### Computed densities of states near the Fermi level for crystals of space group P-3m1

We consider 12 crystals of space group P-3m1. Their densities of states near the Fermi level were calculated at the PBEsol level with VASP 6.6.1 and are listed in the table. All structures used here were relaxed beforehand with PBE. The column for the mean atomic mass is derived from the formula rather than from the calculations.

| crystal | mean atomic mass (u) | DOS within 0.2 eV of the Fermi level (states/eV per atom) |
|---|---|---|
| Ti3CN2 | 30.60 | 0.39 |
| Ti2NbCN2 | 38.11 | 0.37 |
| ZrTi2N3 | 38.16 | 0.37 |
| Co2NiSi6 | 38.34 | 0.23 |
| Al3Cu2 | 41.61 | 0.27 |
| Zr2TiS6 | 46.96 | 0.37 |
| Fe2Ni | 56.79 | 1.27 |
| LaAl2Ge2 | 67.63 | 0.37 |
| Ni2Ru3 | 84.12 | 1.29 |
| Co2Ru3 | 84.22 | 1.47 |
| CrNiTe2 | 91.47 | 0.72 |
| GeSn2 | 103.35 | 0.11 |

The density of states near the Fermi level does not follow the mean atomic mass in any evident way here. Of all entries, Co2Ru3 shows the highest density of states near the Fermi level and GeSn2 the lowest, at 1.47 states/eV per atom and 0.11 states/eV per atom respectively. The 4 crystals that contain nickel have a mean density of states near the Fermi level of 0.88 states/eV per atom, the others one of 0.47 states/eV per atom.